Listed below are 6 films that contain oxygen with their band gap, mean nearest-neighbour distance and surface energy, as obtained from PBE+U calculations in SIESTA 5.4.2.

| crystal | crystal structure | film | band gap (eV) | mean nearest-neighbour distance (Å) | surface energy (J/m²) |
|---|---|---|---|---|---|
| TiO2(010) | Pnma | 3.8 Å | 3.75 | 1.8499 | 0.40 |
| BiVO4(110) | I4_1/amd | 5.2 Å | 3.22 | 1.8305 | 0.44 |
| HfTiO4(100) | I-4m2 | 7.8 Å | 3.12 | 1.9270 | 0.79 |
| ZrTiO4(001) | P2/c | 7.6 Å | 2.51 | 1.9501 | 1.07 |
| Cu2O(111) | Pn-3m | 9.9 Å | 0.70 | 1.8741 | 0.84 |
| InCuO2(10-10) | R-3m | 5.8 Å | 0.00 | 1.9039 | 1.33 |

The highest surface energy in the table belongs to InCuO2(10-10) (1.33 J/m²), the lowest surface energy to TiO2(010) (0.40 J/m²). A larger band gap mostly goes with a lower surface energy in this set. Against the trend, ZrTiO4(001), although its band gap (2.51 eV) is larger than that of Cu2O(111) (0.70 eV), has a surface energy of 1.07 J/m², which is higher than the 0.84 J/m² of Cu2O(111).